Using UPET with PET-OMAD-S, we obtained the mean nearest-neighbour distance and density of 10 crystals of space group Pm-3m, listed in the table below. Mean atomic masses are taken from the formulas and do not depend on the calculations.

| crystal | mean nearest-neighbour distance (Å) | mean atomic mass (u) | density (g/cm³) |
|---|---|---|---|
| YRh3B | 2.2447 | 81.7 | 9.5 |
| NiPt3Si8 | 2.3936 | 72.4 | 7.9 |
| Sc3ZnC | 2.4081 | 42.5 | 4.0 |
| Mg8Si3Sn | 2.7699 | 33.1 | 2.5 |
| SrPb3S4 | 2.9609 | 104.7 | 6.7 |
| Sr3PbS4 | 2.9779 | 74.8 | 4.7 |
| SrPb3Se4 | 3.0650 | 128.1 | 7.4 |
| Sn3PbTe4 | 3.1632 | 134.2 | 7.0 |
| CdPb3Te4 | 3.1749 | 155.6 | 8.1 |
| SrPb3Te4 | 3.2464 | 152.5 | 7.4 |

In most pairs of crystals, the one with the higher mean atomic mass also has the larger mean nearest-neighbour distance. Compare YRh3B and Mg8Si3Sn: the mean atomic mass is 81.7 u for YRh3B and 33.1 u for Mg8Si3Sn, while the mean nearest-neighbour distance is 2.2447 Å and 2.7699 Å. Against the tendency, the mean nearest-neighbour distance of YRh3B is smaller. The mean nearest-neighbour distance is largest for SrPb3Te4 at 3.2464 Å and smallest for YRh3B at 2.2447 Å.